# Table of surface energy, band gap and mean nearest-neighbour distance for films that contain phosphorus

For 7 films that contain phosphorus, the table gives the surface energy, band gap and mean nearest-neighbour distance, all calculated in Quantum ESPRESSO at the LDA level.

```
crystal             crystal structure    film  surface energy (J/m²)  band gap (eV)  mean nearest-neighbour distance (Å)
P3N5(100)                        Imm2   3.9 Å                    3.1            0.0                               1.5757
WP(100)                          Pnma  14.2 Å                    2.7            0.0                               2.4348
NbP(110)                       I4_1md   4.7 Å                    2.4            0.0                               2.4690
K3P(0001)                    P6_3/mmc   4.9 Å                    0.3            0.3                               3.2638
GaIn2P3(100)                     Imm2   6.0 Å                    0.9            0.4                               2.3904
Al3In2As3P2(11-20)                R3m   8.1 Å                    0.8            1.1                               2.4197
InP(110)                  zinc blende   8.2 Å                    0.8            1.2                               2.5000
```

Crystals with a larger mean nearest-neighbour distance tend to have a lower surface energy. Not every pair fits. The mean nearest-neighbour distance of WP(100) is larger than that of GaIn2P3(100) (2.4348 Å against 2.3904 Å), and still the surface energy of WP(100) is higher (2.7 J/m² against 0.9 J/m²). The same happens with NbP(110) and Al3In2As3P2(11-20): NbP(110) has the larger mean nearest-neighbour distance, 2.4690 Å versus 2.4197 Å, while its surface energy is higher, 2.4 J/m² versus 0.8 J/m².